Below are 13 crystals of space group Imm2 with their minimum direct gap and volume per atom. All values come from PBE calculations run in VASP.

```
crystal      minimum direct gap (eV)  volume per atom (Å³)
HfTi2SnO8                       1.79                  11.7
Si2Ge                           1.08                  21.4
ZnSiO3                          2.30                   9.1
SnPb4Te4Se                      0.45                  33.9
Y2AlIn2N5                       1.44                  12.9
Zn3TeSe2                        0.90                  25.5
In2S3                           0.87                  27.9
ScAlGaN3                        2.04                  10.0
SiC2                            1.71                   8.9
Sn2Pb4P2O13                     1.46                  12.8
Na2Bi2SeO3                      1.69                  21.5
Ca3ZnO4                         2.13                  15.6
Ga2B3PN4                        0.99                   9.3
```

Sorting by minimum direct gap roughly reverses the order by volume per atom: a larger minimum direct gap mostly goes with a smaller volume per atom. The tendency does not hold for Ca3ZnO4 and Ga2B3PN4. With a minimum direct gap of 2.13 eV against 0.99 eV, Ca3ZnO4 still has a volume per atom of 15.6 Å³, which is larger than the 9.3 Å³ of Ga2B3PN4.

PBE usually gives volumes slightly larger than measured, and so densities slightly too low.